Calculated mean nearest-neighbour distance, density and shear modulus of crystals that contain germanium

This table contains 18 crystals that contain germanium. Their mean nearest-neighbour distance, density and shear modulus were computed with PBE in the unnamed plane-wave code.

```
crystal             mean nearest-neighbour distance (Å)  density (g/cm³)  shear modulus (GPa)
Ti2GeO6 (C2)                                     1.7835             2.67                   15
GeO2 (P4_12_12)                                  1.7665             3.66                   24
Li7Ge2 (Cmmm)                                    2.6034             2.36                   27
Si2Ge4SnPb (Cm)                                  2.5003             5.31                   34
TiNiGe2 (Pmn2_1)                                 2.4726             6.96                   37
Y5Si3Ge (P6_3/mcm)                               2.9521             4.74                   40
ZnCdGeSnO6 (R3)                                  1.9527             6.09                   40
CoIrGe2 (P2_1)                                   2.3739            11.64                   45
Y2SiGeO7 (Cm)                                    1.7953             4.24                   52
Si2Ge3SnN8 (Pm)                                  1.8107             4.72                   66
Zn2GeSnN4 (Pc)                                   1.9682             6.13                   78
LiGe2BiO6 (P4/mmm)                               2.0352             6.95                   92
ZrHfGe2O8 (Pmmm)                                 1.9885             6.51                   97
Hf3GeO8 (P2/m)                                   2.0183             8.43                  102
TaGe2 (P6_222)                                   2.6849            11.01                  106
SiGe2SnO8 (Pm)                                   1.8816             5.83                  122
WSiGe (P4/mmm)                                   2.6477            10.83                  157
W3Si4Ge2 (C2/m)                                  2.6253            10.47                  170
```

The highest shear modulus in the table is found for W3Si4Ge2 (170 GPa), the lowest for Ti2GeO6 (15 GPa). Crystals with a higher density tend to have a higher shear modulus as well. One departure is seen for CoIrGe2, whose density of 11.64 g/cm³ is higher than the 5.83 g/cm³ of SiGe2SnO8, while its shear modulus of 45 GPa is lower than the 122 GPa of SiGe2SnO8.